Calculated maximum zone-centre phonon frequency without LO shift, density, Young's modulus and bulk modulus of crystals that contain zirconium

This table gathers calculated values of maximum zone-centre phonon frequency without LO shift, density, Young's modulus and bulk modulus for 14 crystals that contain zirconium. The calculations used SevenNet-0 and were run in SevenNet.

```
crystal             max. phonon at Γ, no LO shift (cm⁻¹)  density (g/cm³)  Young's modulus (GPa)  bulk modulus (GPa)
ZrSi3Ge2N8 (C2)                                    914.8              4.5                    191              162.77
ZrTi2MoSi8 (C222)                                  343.8              4.8                    141              148.17
ZrFeO3 (R3c)                                       643.6              5.3                    121              135.99
Zr2NbO6 (I4/mmm)                                   516.9              6.2                    214              210.55
Zr4CN (P2/c)                                       579.1              6.3                    133              155.97
Sr2ZrTaO6 (P4/mmm)                                 644.0              6.4                    187              160.01
ZrVCN (R3m)                                        557.0              6.5                    168              238.95
Zr2CO (P6_3/mmc)                                   530.5              6.8                    198              195.14
Zr6ZnCo (Pm-3)                                     184.3              6.9                     45               86.84
ZrVGe4 (F222)                                      232.3              7.2                    109              118.36
Zr2TaWSi4 (Pm)                                     393.7              8.4                    140              165.91
ZrHfMn (Imma)                                      231.2              9.7                     65              145.43
ZrHfCN (P4/mmm)                                    507.3              9.9                    328              251.56
ZrAu7Pt (Imm2)                                     155.9             16.9                     34              135.11
```

The density and the maximum zone-centre phonon frequency without LO shift broadly move in opposite directions: where the density is higher, the maximum zone-centre phonon frequency without LO shift is mostly lower. For ZrVCN and ZrTi2MoSi8 the pattern is reversed: ZrVCN leads in density (6.5 g/cm³ against 4.8 g/cm³), yet its maximum zone-centre phonon frequency without LO shift is higher (557.0 cm⁻¹ against 343.8 cm⁻¹).

We see the same departure for ZrHfCN compared with Zr6ZnCo. The density is higher for ZrHfCN (9.9 g/cm³ against 6.9 g/cm³), yet the maximum zone-centre phonon frequency without LO shift is higher for ZrHfCN (507.3 cm⁻¹ against 184.3 cm⁻¹). For Zr2CO and Zr6ZnCo, the density is almost the same (6.8 g/cm³ and 6.9 g/cm³), while the maximum zone-centre phonon frequency without LO shift differs markedly (530.5 cm⁻¹ and 184.3 cm⁻¹).